Point defects in crystals that contain ruthenium, change in volume per atom, distance to the site's neighbours and density of states near the Fermi level

For 11 point defects in crystals that contain ruthenium, change in volume per atom, distance to the site's neighbours and density of states near the Fermi level were calculated with HSE06 in the unnamed code, and the table gives the results.

<table>
<tr><th>crystal</th><th>crystal structure</th><th>defect</th><th>change in volume (%)</th><th>mean distance to neighbours (Å)</th><th>DOS within 0.4 eV of the Fermi level (states/eV per atom)</th></tr>
<tr><td>Ru2B3</td><td>P6_3/mmc</td><td>4.17% Ga</td><td>2.7</td><td>2.047</td><td>0.16</td></tr>
<tr><td>Ti4AlRu5</td><td>P4/mmm</td><td>25% Hf</td><td>3.8</td><td>2.893</td><td>0.18</td></tr>
<tr><td>Al3Rh2Ru</td><td>P4/mmm</td><td>In-doped, cell of 24 atoms</td><td>2.3</td><td>2.646</td><td>0.19</td></tr>
<tr><td>RuO2</td><td>rutile</td><td>12.5% Zr</td><td>3.4</td><td>2.056</td><td>0.24</td></tr>
<tr><td>Al6CoRh2Ru3</td><td>Cmmm</td><td>Pt-doped, cell of 48 atoms</td><td>0.8</td><td>2.631</td><td>0.26</td></tr>
<tr><td>BaRuO3</td><td>R-3m</td><td>Sb-doped, cell of 30 atoms</td><td>2.8</td><td>1.987</td><td>0.31</td></tr>
<tr><td>TiRu</td><td>CsCl type</td><td>25% Mn</td><td>-1.1</td><td>2.636</td><td>0.31</td></tr>
<tr><td>CaRu4Sn6</td><td>I-42m</td><td>Ga-doped, cell of 33 atoms</td><td>-0.5</td><td>2.653</td><td>0.46</td></tr>
<tr><td>Nb3Ru</td><td>P4/mmm</td><td>Sc-doped, cell of 32 atoms</td><td>0.4</td><td>2.825</td><td>0.47</td></tr>
<tr><td>AlRu</td><td>CsCl type</td><td>Pd-doped, cell of 32 atoms</td><td>0.6</td><td>2.581</td><td>0.58</td></tr>
<tr><td>NbRu3</td><td>Cu3Au type</td><td>11.1% Zr</td><td>0.6</td><td>2.775</td><td>0.87</td></tr>
</table>

A larger change in volume per atom tends to go with a lower density of states near the Fermi level, with some exceptions. Pd-doped AlRu and TiRu with 25% Mn go against this tendency. The change in volume per atom of Pd-doped AlRu is 0.6 % and that of TiRu with 25% Mn is -1.1 %, but the density of states near the Fermi level of Pd-doped AlRu, 0.58 states/eV per atom, is higher than that of TiRu with 25% Mn, 0.31 states/eV per atom.